Films with (10-11) faces that contain boron: work function and density of states near the Fermi level

Calculated work function and density of states near the Fermi level of 13 films with (10-11) faces that contain boron (PBEsol, the unnamed code).

```
crystal           crystal structure                     film  work function (eV)  DOS within 0.2 eV of the Fermi level (states/eV per atom)
CrB2(10-11)                  P6/mmm                    9.6 Å                5.18                                                       0.48
MgB2(10-11)                  P6/mmm                    6.3 Å                3.77                                                       0.39
VB2(10-11)                        –    8 Å, V at the surface                4.72                                                       0.37
NbB2(10-11)                  P6/mmm                   16.6 Å                4.47                                                       0.28
ZrB2(10-11)                  P6/mmm                    8.6 Å                4.24                                                       0.25
TiB2(10-11)                  P6/mmm                   12.1 Å                4.61                                                       0.25
Zr2TiB6(10-11)                    –  13 Å, Ti at the surface                4.74                                                       0.25
Mg3Sc2B10(10-11)                  –  11 Å, Sc at the surface                3.76                                                       0.25
Hf5V2B14(10-11)                   –   15 Å, V at the surface                4.89                                                       0.21
Zr2HfB6(10-11)                    –  13 Å, Hf at the surface                4.39                                                       0.21
Zr2Hf5B14(10-11)                  –  15 Å, Zr at the surface                4.12                                                       0.19
HfB2(10-11)                  P6/mmm                   14.9 Å                4.36                                                       0.18
Mg3Au2B10(10-11)                  –  11 Å, Au at the surface                4.69                                                       0.18
```

Mean density of states near the Fermi level: 0.20 states/eV per atom for the 4 crystals that contain hafnium, 0.30 states/eV per atom for the rest. Density of states near the Fermi level and work function show no clear relation in this table.